The table below lists the density and volume per atom of 13 crystals that contain nickel, calculated with PBEsol in VASP 6.6.1. The mean atomic mass needed no calculation beyond the formula.

| crystal | structure | density (g/cm³) | mean atomic mass (u) | volume per atom (Å³) |
|---|---|---|---|---|
| FeNiB2 | P2_1/m | 7.349 | 34.0 | 7.7 |
| NiAuO2 | P-4m2 | 10.120 | 71.9 | 11.8 |
| HfNiGe5 | P4/mmm | 8.382 | 85.8 | 17.0 |
| Ni3PtRu4 | P4/mmm | 12.881 | 96.9 | 12.5 |
| Ni2PdIrSi4 | Pm | 8.309 | 66.0 | 13.2 |
| In2NiAu | P2/m | 10.417 | 121.3 | 19.3 |
| Ti2Ni | Fd-3m | 5.951 | 51.5 | 14.4 |
| ZnGa2Ni | P-3m1 | 7.077 | 65.9 | 15.5 |
| LaNiAsO | P4/nmm | 7.108 | 72.1 | 16.9 |
| CoNi4AgSn2 | R3m | 9.886 | 79.9 | 13.4 |
| Al4NiRhRu2 | Cmmm | 7.607 | 59.0 | 12.9 |
| La11In9Ni4 | Cmmm | 7.455 | 116.5 | 25.9 |
| Ni2PdPtGe4 | Pm | 10.117 | 88.7 | 14.6 |

Crystals with a higher density mostly had a higher mean atomic mass as well, though not in every case. The trend did not hold for NiAuO2 and La11In9Ni4: NiAuO2 had the higher density (10.120 g/cm³, against 7.455 g/cm³ for La11In9Ni4), but its mean atomic mass, 71.9 u, was lower than that of La11In9Ni4, 116.5 u. The volume per atom of La11In9Ni4 was 25.9 Å³, against 11.8 Å³ for NiAuO2. This extra room outweighed the heavier atoms and made La11In9Ni4 the less dense crystal. With almost equal densities (7.349 g/cm³ and 7.455 g/cm³), FeNiB2 and La11In9Ni4 still came out with clearly different mean atomic masses, 34.0 u and 116.5 u.